### Calculated mean nearest-neighbour distance and density of states near the Fermi level for films with (001) faces

We calculated the mean nearest-neighbour distance and density of states near the Fermi level of 11 films with (001) faces. The method was PBEsol. The program was GPAW. The results are collected in the table below.

```
crystal	crystal structure	film	mean nearest-neighbour distance (Å)	DOS within 0.2 eV of the Fermi level (states/eV per atom)
Fe(001)	–	13 Å, Fe at the surface	2.416	1.2
Ta(001)	bcc	14.8 Å	2.792	1.0
TiGe2(001)	–	11 Å, Ti at the surface	2.613	0.7
Hf3Co2Ge3(001)	Cmcm	19.7 Å	2.491	0.7
MoB(001)	Cmcm	6.1 Å	2.023	0.7
MoGe2(001)	I4/mmm	12.3 Å	2.657	0.6
WSi2(001)	–	12 Å, Si at the surface	2.563	0.5
ZrAlCu(001)	–	11 Å, Al at the surface	2.670	0.5
HfGe2(001)	Cmcm	5.6 Å	2.643	0.5
TaC(001)	rock salt	4.4 Å	2.145	0.4
Al2Cu3(001)	–	10 Å, Al at the surface	2.453	0.3
```

The mean nearest-neighbour distance and the density of states near the Fermi level do not follow each other in any clear way. Knowing one does not tell you the other in this table. Let us start with the mean nearest-neighbour distance. Ta(001) has the largest mean nearest-neighbour distance in the table, at 2.792 Å. MoB(001) has the smallest, at 2.023 Å.